Computed density, effective electron mass and formation energy across crystals that contain tin

Calculations with r2SCAN in VASP 6.6.1 gave the density, effective electron mass and formation energy of 9 crystals that contain tin, which are listed here.

\begin{tabular}{lrrr}
\hline
crystal & density (g/cm³) & electron mass (mₑ) & formation energy (eV/atom) \\
\hline
TiGeSn2O8 (Cmm2) & 6.11 & 1.06 & -2.22 \\
HfSnS4 (Pc) & 5.64 & 0.61 & -0.97 \\
ZnSnPbSe3 (P3m1) & 5.37 & 0.57 & -0.49 \\
NaScSn2O6 (P4/mmm) & 5.29 & 0.36 & -2.04 \\
HfSnS4 (I2\_12\_12\_1) & 4.80 & 0.34 & -0.99 \\
Li2SnF6 (P-31m) & 4.31 & 0.82 & -3.01 \\
Si5Sn3 (Pm) & 4.08 & 0.20 & 0.14 \\
Si6Ge5Sn (P3m1) & 4.02 & 0.28 & 0.06 \\
SnSiO4 (P-3m1) & 2.67 & 0.50 & -2.02 \\
\hline
\end{tabular}

At 1.06 mₑ, the effective electron mass of TiGeSn2O8 is the largest in the set. That of Si5Sn3, 0.20 mₑ, is the smallest. Where the formation energy is higher, the effective electron mass is usually smaller. The tendency does not hold for HfSnS4 (Pc) and NaScSn2O6. The formation energy of HfSnS4 (Pc) is higher, -0.97 eV/atom against -2.04 eV/atom, but its effective electron mass, 0.61 mₑ, is larger than that of NaScSn2O6, 0.36 mₑ. ZnSnPbSe3 and HfSnS4 (I2_12_12_1) form a further exception: ZnSnPbSe3 has the higher formation energy (-0.49 eV/atom against -0.99 eV/atom), yet its effective electron mass is larger than that of HfSnS4 (I2_12_12_1) (0.57 mₑ against 0.34 mₑ). For the 3 crystals that contain silicon, the mean effective electron mass is 0.33 mₑ. For the remaining crystals it is 0.63 mₑ.